# The elastic constant C11 and bulk modulus of crystals that contain bromine

Using UPET 0.3.1 at the PET-MAD-S 1.6+D3(BJ) level, we calculated the elastic constant C11 and bulk modulus of 14 crystals that contain bromine. The table summarizes the results.

```json
[
  {"crystal": "Rb4TiPtBr12", "structure": "P-3m1", "C11 (GPa)": 37.66, "bulk modulus (GPa)": 15.4},
  {"crystal": "MgBr2", "structure": "R-3m", "C11 (GPa)": 64.11, "bulk modulus (GPa)": 20.2},
  {"crystal": "AuBr", "structure": "P4_2/ncm", "C11 (GPa)": 30.42, "bulk modulus (GPa)": 21.2},
  {"crystal": "KLaBr4", "structure": "R-3m", "C11 (GPa)": 43.13, "bulk modulus (GPa)": 21.5},
  {"crystal": "CsSnBr3", "structure": "cubic perovskite", "C11 (GPa)": 51.58, "bulk modulus (GPa)": 22.9},
  {"crystal": "Cd2BrCl3", "structure": "P3m1", "C11 (GPa)": 57.68, "bulk modulus (GPa)": 23.0},
  {"crystal": "ZnCd3Br2Cl6", "structure": "P3m1", "C11 (GPa)": 59.31, "bulk modulus (GPa)": 23.6},
  {"crystal": "Mg2BrCl3", "structure": "P3m1", "C11 (GPa)": 76.30, "bulk modulus (GPa)": 24.7},
  {"crystal": "Zn3CdBr2Cl6", "structure": "P3m1", "C11 (GPa)": 70.90, "bulk modulus (GPa)": 25.7},
  {"crystal": "Li5Br2Cl3", "structure": "R-3m", "C11 (GPa)": 65.58, "bulk modulus (GPa)": 34.1},
  {"crystal": "ZnCdAsBr", "structure": "R3m", "C11 (GPa)": 62.45, "bulk modulus (GPa)": 35.5},
  {"crystal": "Zn2PBr", "structure": "R3m", "C11 (GPa)": 106.40, "bulk modulus (GPa)": 40.5},
  {"crystal": "WAsBr", "structure": "P6_3mc", "C11 (GPa)": 158.75, "bulk modulus (GPa)": 49.9},
  {"crystal": "MoPBr", "structure": "P6_3mc", "C11 (GPa)": 167.85, "bulk modulus (GPa)": 53.9}
]
```

Among these crystals, the elastic constant C11 of MoPBr is highest, at 167.85 GPa. That of AuBr is lowest, at 30.42 GPa. In most cases, the bulk modulus is higher where the elastic constant C11 is higher. The trend does not hold for MgBr2 and CsSnBr3. Although the elastic constant C11 of MgBr2 is higher (64.11 GPa versus 51.58 GPa), its bulk modulus, 20.2 GPa, is lower than that of CsSnBr3, 22.9 GPa. Another counterexample involves Mg2BrCl3 and ZnCdAsBr. Although Mg2BrCl3 has the higher elastic constant C11 of the two (76.30 GPa against 62.45 GPa), its bulk modulus of 24.7 GPa is lower than the value of 35.5 GPa for ZnCdAsBr.